The table lists density and mean nearest-neighbour distance for 12 crystals of two elements, calculated at the PET-OMat-S level with UPET. The mean atomic mass needs no calculation of the crystal and is derived from the formula alone.

```
crystal     structure  density (g/cm³)  mean atomic mass (u)  mean nearest-neighbour distance (Å)
La3Pb7           Cmmm            9.926                   187                                3.390
InMo        CsCl type            9.631                   105                                2.868
MnMo           P4/mmm            9.384                    75                                2.588
Nb2Co7           C2/m            9.168                    66                                2.404
FeCo2          I4/mmm            8.590                    58                                2.455
ZrAg        CsCl type            8.072                   100                                2.985
InSb             Immm            6.968                   118                                3.046
La2Sn        P6_3/mmc            6.840                   132                                3.335
CrSi2          P6_222            5.043                    36                                2.471
Al2Ni    antifluorite            4.092                    38                                2.458
SiGe             Pmm2            3.810                    50                                2.401
CO2            C222_1            2.990                    15                                1.394
```

Among these crystals, the largest mean nearest-neighbour distance belongs to La3Pb7 and the smallest mean nearest-neighbour distance to CO2. The mean nearest-neighbour distance tends to follow the mean atomic mass: a higher mean atomic mass usually comes with a larger mean nearest-neighbour distance. Compare Nb2Co7 with CrSi2: the mean atomic mass is 66 u against 36 u, while the mean nearest-neighbour distance is 2.404 Å against 2.471 Å, so the mean nearest-neighbour distance of Nb2Co7 is smaller despite its higher mean atomic mass.